For 8 crystals that contain calcium, we calculated volume per atom and basal-plane Drude plasma energy with PBEsol, using VASP. The results are given in the following table.

```
crystal            volume per atom (Å³)  basal-plane Drude plasma energy (eV)
CaFe2P2 (I4/mmm)                  13.87                                 3.255
CaCu2P2 (I4/mmm)                  15.19                                 3.212
CaRh2P2 (I4/mmm)                  15.30                                 2.488
CaFe2Sb2 (I4/mmm)                 20.05                                 3.376
CaSi2Ge2 (P-3m1)                  20.74                                 5.014
CaSi2 (CdI2 type)                 20.89                                 3.656
Sr2CaHg3 (P-3m1)                  28.77                                 4.844
CaLa (P4/nmm)                     37.40                                 3.836
```

At the upper end of the basal-plane Drude plasma energy column stands CaSi2Ge2 with 5.014 eV. At the lower end stands CaRh2P2 with 2.488 eV. There is a general tendency for the volume per atom to be larger in crystals whose basal-plane Drude plasma energy is higher.

Against this trend, CaFe2P2 has a higher basal-plane Drude plasma energy than CaRh2P2 (3.255 eV versus 2.488 eV), and still the volume per atom of CaFe2P2 is smaller: 13.87 Å³ against 15.30 Å³. Among the entries, 3 contain phosphorus. Their mean basal-plane Drude plasma energy is 2.985 eV, compared with 4.145 eV for the rest.